Minimum optical phonon frequency and maximum zone-centre phonon frequency without LO shift of crystals that contain nitrogen

We calculated the minimum optical phonon frequency and maximum zone-centre phonon frequency without LO shift of 17 crystals that contain nitrogen with PW91, using SIESTA. The table collects the results. Unlike the other columns, the mean atomic mass is taken from the formula alone.

```
crystal   structure  mean atomic mass (u)  min. optical phonon at Γ (cm⁻¹)  max. phonon at Γ, no LO shift (cm⁻¹)
Y2InN3        P-3m1                    56                            88.83                                 546.8
NbMoN2        P-6m2                    54                           155.95                                 619.0
Sc3InN4      P4/mmm                    38                           122.42                                 602.8
K10BrN3       P-6m2                    37                           -39.10                                 275.5
ZrN       NiAs type                    53                           172.78                                 622.6
MgSnN2         P3m1                    43                           129.80                                 628.0
GaN        wurtzite                    42                           132.82                                 652.5
CdSiSbN        P3m1                    69                            66.25                                 827.4
YAlN2          R-3m                    36                           164.19                                 611.8
ScV2BrN2      P-6m2                    42                            51.42                                 509.4
GaInAsN         R3m                    68                            49.35                                 463.2
BN         wurtzite                    12                           482.52                                1122.1
B2PN          P-4m2                    17                           411.89                                 911.1
MgHg2N2       P-3m1                    91                            60.74                                 385.8
YSc2N3        P-3m1                    37                           146.39                                 599.9
ZrGeN2        P-6m2                    48                          -263.04                                 555.6
YSc2N3       I4/mmm                    37                            95.97                                 577.2
```

- The maximum zone-centre phonon frequency without LO shift ranges from 275.5 cm⁻¹ for K10BrN3 up to 1122.1 cm⁻¹ for BN.
- Crystals with a higher maximum zone-centre phonon frequency without LO shift mostly have a higher minimum optical phonon frequency too.
- Compare CdSiSbN and YSc2N3 (P-3m1). The maximum zone-centre phonon frequency without LO shift of CdSiSbN is higher, 827.4 cm⁻¹ against 599.9 cm⁻¹, but its minimum optical phonon frequency is lower: 66.25 cm⁻¹ against 146.39 cm⁻¹.
- Same maximum zone-centre phonon frequency without LO shift within a small margin, 546.8 cm⁻¹ for Y2InN3 and 555.6 cm⁻¹ for ZrGeN2, but a clear gap in minimum optical phonon frequency: 88.83 cm⁻¹ and -263.04 cm⁻¹.

In the table, imaginary phonon frequencies are listed as negative numbers. So any row with a negative value describes a structure that is not stable in this form. A calculation of this kind does not settle whether each crystal can be made. Several may exist only on paper.